**Values of density, bulk modulus and transverse speed of sound for crystals that contain vanadium**

We calculated the density, bulk modulus and transverse speed of sound of 6 crystals that contain vanadium with HISS, using the unnamed code, and collected the results in this table.

```
crystal    structure  density (g/cm³)  bulk modulus (GPa)  transverse speed of sound (km/s)
LuScV2O8       I-4m2              5.1               161.5                             3.399
Nb3V3CoRh         R3              8.5               226.4                             3.474
HfVSn2O8        Immm              7.2               245.9                             4.000
VSnO4           Cmmm              6.1               266.3                             4.678
Ti2VC3          Immm              5.4               316.8                             6.628
TaV3C4         Pm-3m              8.6               358.8                             5.531
```

The transverse speed of sound ranges from 3.399 km/s for LuScV2O8 up to 6.628 km/s for Ti2VC3. There is a general tendency here: the transverse speed of sound is mostly higher where the bulk modulus is higher. Compare TaV3C4 with Ti2VC3. Although the bulk modulus of TaV3C4 is higher (358.8 GPa against 316.8 GPa), its transverse speed of sound is lower, at 5.531 km/s against 6.628 km/s.